**Defect formation energy and maximum shift of a host atom calculated for point defects in crystals that contain bismuth**

For each of 9 point defects in crystals that contain bismuth, the following table gives the defect formation energy and maximum shift of a host atom as calculated with rev-vdW-DF2 in VASP.

```
crystal,crystal structure,defect,defect formation energy (eV),max. shift of a host atom (Å)
BiSCl,Pnma,"Bi interstitial, cell of 25 atoms",2.248,1.64
GeBiSbSe4,R3m,"Bi vacancy, cell of 27 atoms",2.006,0.18
PbBi2Te4,R-3m,"Bi vacancy, cell of 27 atoms",2.462,0.28
Ge2BiSbS5,R3m,"Li interstitial, cell of 37 atoms",-1.876,0.13
Bi2SeO5,Aem2,"Xe interstitial, cell of 33 atoms",3.432,0.83
BiSbTe2Se,P2/m,"Sb interstitial, cell of 31 atoms",2.017,2.63
BiI,C2/m,"I vacancy (site 1 of 2), cell of 23 atoms",1.260,0.48
Bi4Te3S3,R3m,"Te-on-Bi antisite (site 3 of 4), cell of 30 atoms",1.632,0.16
SnBi4Te7,P-3m1,"Bi-on-Te antisite (site 1 of 4), cell of 36 atoms",1.258,0.04
```

Crystals with a larger maximum shift of a host atom tend to have a higher defect formation energy as well. One deviation concerns the Sb interstitial in BiSbTe2Se and the Bi vacancy in PbBi2Te4, where the maximum shift of a host atom is larger for the Sb interstitial in BiSbTe2Se (2.63 Å, compared with 0.28 Å for the Bi vacancy in PbBi2Te4) but the defect formation energy of the Sb interstitial in BiSbTe2Se (2.017 eV) is lower than that of the Bi vacancy in PbBi2Te4 (2.462 eV). Among these crystals, the Sb interstitial in BiSbTe2Se has the largest maximum shift of a host atom, 2.63 Å, and the Bi-on-Te antisite in SnBi4Te7 the smallest maximum shift of a host atom, 0.04 Å.

All defects are treated as neutral. Their energies are given for atoms exchanged with the pure elements.